Calculated values only: density and volume per atom of 14 crystals of space group Imm2, obtained with UPET 0.3.1 at the PET-OMat-S+D3(BJ) level. The mean atomic mass is listed for reference. It was not computed. It is fixed by the formula.

| crystal | density (g/cm³) | mean atomic mass (u) | volume per atom (Å³) |
|---|---|---|---|
| Al5P4N | 2.55 | 27.28 | 17.793 |
| CsRbAl2BrCl5 | 3.05 | 52.95 | 28.845 |
| MoSeS | 6.17 | 68.99 | 18.576 |
| Zn2CdS3 | 4.43 | 56.56 | 21.190 |
| Cd4HgTe5 | 6.14 | 128.82 | 34.828 |
| Hf3Ge3N8 | 8.60 | 61.82 | 11.939 |
| AlB7As8 | 3.78 | 43.88 | 19.264 |
| Sc3AlInN5 | 5.24 | 34.67 | 10.977 |
| ZnCd2Te2S | 5.50 | 96.24 | 29.058 |
| CuIrF8 | 5.02 | 40.77 | 13.493 |
| Cd3Te2Se | 5.70 | 111.90 | 32.603 |
| Ga4PN3 | 5.39 | 43.99 | 13.558 |
| BaSr3S6 | 3.84 | 59.26 | 25.641 |
| Ga3SbAs2 | 5.37 | 80.13 | 24.799 |

A rough rule holds in this set. A higher mean atomic mass tends to come with a larger volume per atom. Treat it as a tendency only. Not every pair follows the trend. For Hf3Ge3N8 the mean atomic mass is 61.82 u and the volume per atom is 11.939 Å³. For AlB7As8 they are 43.88 u and 19.264 Å³. So Hf3Ge3N8 has the higher mean atomic mass, but its volume per atom is smaller.